**Formation energy, mean nearest-neighbour distance and band gap of crystals that contain silicon**

For 6 crystals that contain silicon, the formation energy, mean nearest-neighbour distance and band gap were computed at the revPBE+D3(BJ) level in VASP and are listed here.

```
crystal          formation energy (eV/atom)  mean nearest-neighbour distance (Å)  band gap (eV)
SiGe3 (P3m1)                           0.03                                 2.42           0.31
Si2CO2 (I-4m2)                        -1.56                                 1.72           2.73
SiGe3O8 (P3m1)                        -1.61                                 1.69           2.83
SiGeO4 (P6_3mc)                       -1.96                                 1.64           3.89
Si3GeO8 (P3m1)                        -2.30                                 1.62           4.50
SiO2 (P6_3/mmc)                       -2.66                                 1.61           5.58
```

The mean nearest-neighbour distance ranged from 1.61 Å for SiO2 to 2.42 Å for SiGe3. Ranking the crystals by band gap gave the ranking by mean nearest-neighbour distance turned upside down, with no exception. revPBE+D3(BJ) usually gives band gaps smaller than those measured.